Volume per atom and band gap across crystals that contain oxygen

This table covers 11 crystals that contain oxygen. It shows volume per atom and band gap. These were computed with LDA, using the unnamed plane-wave code. The mean atomic mass does not depend on the method. It follows from the formula. These calculations do not show whether all of these crystals can be made. Some exist only on paper.

\begin{tabular}{lrrrr}
\hline
crystal & structure & mean atomic mass (u) & volume per atom (Å³) & band gap (eV) \\
\hline
MnNi6O8 & Fm-3m & 35.67 & 8.6 & 0.0 \\
MgZnO2 & R-3m & 30.42 & 9.2 & 2.5 \\
Nb2VWO8 & P2/m & 45.72 & 10.8 & 0.0 \\
ZrO2 & P4\_2/nmc & 41.07 & 10.8 & 4.0 \\
La2CoRuO6 & Fm-3m & 53.38 & 11.3 & 0.0 \\
CuSiO3 & Pmn2\_1 & 27.93 & 11.5 & 0.0 \\
GaAuO2 & P4/mmm & 74.67 & 12.5 & 0.0 \\
Ba2TiSnO6 & P4mm & 53.72 & 13.0 & 2.8 \\
Ba2CuHgO4 & P4/mmm & 75.35 & 17.0 & 0.0 \\
WSnO5 & I4mm & 54.65 & 18.2 & 2.2 \\
YIO & P4/nmm & 77.27 & 22.3 & 3.3 \\
\hline
\end{tabular}

Sort the crystals by mean atomic mass. The volume per atom then mostly rises along the list. So a higher mean atomic mass tends to go with a larger volume per atom. Compare Nb2VWO8 with CuSiO3. Nb2VWO8 has the higher mean atomic mass: 45.72 u against 27.93 u. Its volume per atom is smaller, though: 10.8 Å³ against 11.5 Å³. The largest volume per atom in the table belongs to YIO. The smallest belongs to MnNi6O8.